For 7 crystals of space group Imm2 that contain oxygen, the longitudinal speed of sound, minimum optical phonon frequency, Debye temperature and Poisson's ratio given below were computed with UPET at the PET-OMat-S level.

```
crystal    longitudinal speed of sound (km/s)  min. optical phonon at Γ (cm⁻¹)  elastic Debye temperature (K)  Poisson's ratio
TaNbAl2O8                                7.37                            21.81                         580.58            0.315
CrOsW2O12                                6.80                            34.58                         554.30            0.225
Hf2SiPbO8                                5.87                            51.46                         438.98            0.322
Hf2SiSnO8                                6.61                            69.24                         527.17            0.292
NbVO4                                    6.66                            91.37                         344.89            0.399
TaNbV2O8                                 7.19                            96.16                         544.84            0.320
TiWO4                                    5.81                           109.36                         299.21            0.401
```

In general, the Debye temperature is lower where the minimum optical phonon frequency is higher, although the relation is not strict. This tendency is not without exceptions. Although TaNbV2O8 has the higher minimum optical phonon frequency (96.16 cm⁻¹ against 51.46 cm⁻¹ for Hf2SiPbO8), its Debye temperature of 544.84 K is higher than that of Hf2SiPbO8, 438.98 K. Of all entries, TiWO4 shows the highest minimum optical phonon frequency, 109.36 cm⁻¹, whereas the minimum optical phonon frequency of TaNbAl2O8, 21.81 cm⁻¹, is the lowest.